The following table contains the change in volume per atom, distance to the site's neighbours and maximum gap near the Fermi level of 10 point defects in crystals that contain sulfur. None of the values are measured. They were obtained from calculations with LDA in CP2K 2026.2.

| crystal | crystal structure | defect | change in volume (%) | mean distance to neighbours (Å) | max. gap near the Fermi level (eV) |
|---|---|---|---|---|---|
| AlInS3 | R-3 | 25% Cd | 0.2 | 2.6619 | 1.48 |
| ZnS | zinc blende | Br-doped, cell of 32 atoms | 3.1 | 2.6095 | 1.92 |
| GeSb2Te3S | R3m | I-doped, cell of 28 atoms | 3.4 | 3.0871 | 0.23 |
| SnS2 | Fd-3m | Se-doped, cell of 24 atoms | 1.0 | 2.6607 | 0.76 |
| Ga4In4Se7S | P3m1 | 25% Zn | −2.7 | 2.3767 | 0.22 |
| Mo4Te5S3 | Pm | Br-doped, cell of 24 atoms | 0.7 | 2.5981 | 0.30 |
| Zn5Se2S3 | R3m | 20% Ga | 3.8 | 2.3917 | 0.41 |
| Ge4SnTe4S | R3m | Se-doped, cell of 30 atoms | −1.0 | 2.8712 | 0.42 |
| Zn3HgS4 | Pm | 16.7% Al, +2% biaxial strain in the (010) plane | 0.7 | 2.3125 | 0.59 |
| Cd6SeS5 | Cm | Te-doped, cell of 24 atoms | 2.7 | 2.7349 | 0.69 |

The distance to the site's neighbours does not follow the maximum gap near the Fermi level in any evident way here. Grouping the table shows a difference in maximum gap near the Fermi level: a mean of 0.32 eV for the 3 crystals that contain tellurium, and 0.87 eV for the rest.